# Band gap and mean nearest-neighbour distance for a set of films that contain barium

For 12 films that contain barium, the band gap and mean nearest-neighbour distance were calculated with LDA, using VASP 6.6.1, and are given in the following table.

```
crystal            crystal structure                     film  band gap (eV)  mean nearest-neighbour distance (Å)
BaSrTe2(110)                       –  10 Å, Sr at the surface            1.5                                3.247
BaPbTe2(110)                       –  10 Å, Pb at the surface            0.7                                3.180
BaCa2Sb2(11-20)                P-3m1                   10.2 Å            1.1                                3.121
BaS(110)                   rock salt                   13.3 Å            1.6                                3.041
Ba2SrS3(001)                       –   9 Å, Ba at the surface            1.7                                2.953
Ba2TiNbS6(10-10)               P-3m1                   17.3 Å            0.0                                2.553
Ba2IrO4(001)                  I4/mmm                   19.6 Å            0.0                                2.184
BaSrCuBrO2(11-20)                R3m                    8.2 Å            1.5                                2.175
BaSrIrO4(001)                      –  13 Å, Sr at the surface            0.0                                2.171
BaIrPbO4(001)                      –  13 Å, Pb at the surface            0.0                                2.157
BaCu2PbO3(100)                     –  13 Å, Pb at the surface            1.0                                1.952
BaCO3(001)                      Pnma                    8.9 Å            3.6                                1.557
```

A relation between the mean nearest-neighbour distance and the band gap is not apparent from these data. The mean nearest-neighbour distance ranges from 1.557 Å for BaCO3(001) to 3.247 Å for BaSrTe2(110).